## Elastic constant C44, density, elastic constant C12 and elastic constant C11 across crystals that contain cobalt

The table below lists 13 crystals that contain cobalt with their elastic constant C44, density, elastic constant C12 and elastic constant C11, all of them calculated with MACE-MPA-0 in MACE 0.3.16.

| crystal | structure | C44 (GPa) | density (g/cm³) | C12 (GPa) | C11 (GPa) |
|---|---|---|---|---|---|
| Fe6CoNi5 | P4/mmm | 110 | 8.33 | 147 | 210.6 |
| InFeCo2 | P4/mmm | 103 | 8.89 | 111 | 239.1 |
| InCoCu | P6_3/mmc | 33 | 9.02 | 136 | 182.6 |
| TaCo6Ge6 | P6/mmm | 64 | 9.53 | 147 | 307.9 |
| Co2NiPd | P-6m2 | 85 | 9.57 | 162 | 338.5 |
| CoNi2Mo2 | I4mm | 104 | 9.59 | 140 | 313.1 |
| CoCuPd | P3m1 | 58 | 9.68 | 122 | 265.1 |
| InCoAgPd3 | P3m1 | 17 | 10.30 | 108 | 195.0 |
| Fe3Co2Pt | P-3m1 | 58 | 10.54 | 159 | 347.2 |
| LiCo6Bi4 | P-6m2 | 21 | 10.57 | 119 | 113.7 |
| TaAlCoRu | P4mm | 95 | 10.92 | 176 | 348.1 |
| Zn4CdCoAu2 | R-3m | 12 | 11.06 | 95 | 155.7 |
| Co2Ir2Ru | I4/mmm | 191 | 15.24 | 105 | 563.6 |

Looking across the table, a higher elastic constant C44 tends to come with a higher elastic constant C11. An exception is Fe6CoNi5: its elastic constant C44 is higher than that of Fe3Co2Pt (110 GPa against 58 GPa), yet its elastic constant C11 is lower (210.6 GPa against 347.2 GPa). Co2Ir2Ru comes out with the highest elastic constant C44 in the table, 191 GPa, while Zn4CdCoAu2 has the lowest, 12 GPa.